### The band gap, surface energy and mean nearest-neighbour distance of films with (010) faces

Using r2SCAN in the unnamed plane-wave code, the band gap, surface energy and mean nearest-neighbour distance were calculated for 7 films with (010) faces, and these values make up the table below.

| crystal | crystal structure | film | band gap (eV) | surface energy (J/m²) | mean nearest-neighbour distance (Å) |
|---|---|---|---|---|---|
| Ba3P4(010) | Fdd2 | 13.8 Å | 0.67 | 0.520 | 2.65 |
| Ga3Sb2P(010) | Imm2 | 12.5 Å | 0.51 | 0.555 | 2.46 |
| ZnP2(010) | Pna2_1 | 7.6 Å | 0.00 | 1.203 | 2.23 |
| Sc6As2S(010) | C2/m | 7.4 Å | 0.00 | 1.423 | 2.60 |
| Al2Ru(010) | Fddd | 8.0 Å | 0.00 | 2.576 | 2.53 |
| Nb2AsP(010) | Imm2 | 11.9 Å | 0.00 | 2.637 | 2.53 |
| CoNiSi2(010) | Pmc2_1 | 17.2 Å | 0.00 | 3.254 | 2.24 |

Of all the crystals in the table, CoNiSi2(010) has the highest surface energy at 3.254 J/m², while Ba3P4(010) has the lowest surface energy at 0.520 J/m². In most cases, the crystals with a higher surface energy are the ones whose band gap is smaller, so the two properties tend to change in opposite directions. A mean surface energy of 1.229 J/m² is found for the 4 crystals that contain phosphorus, against 2.418 J/m² for all the others.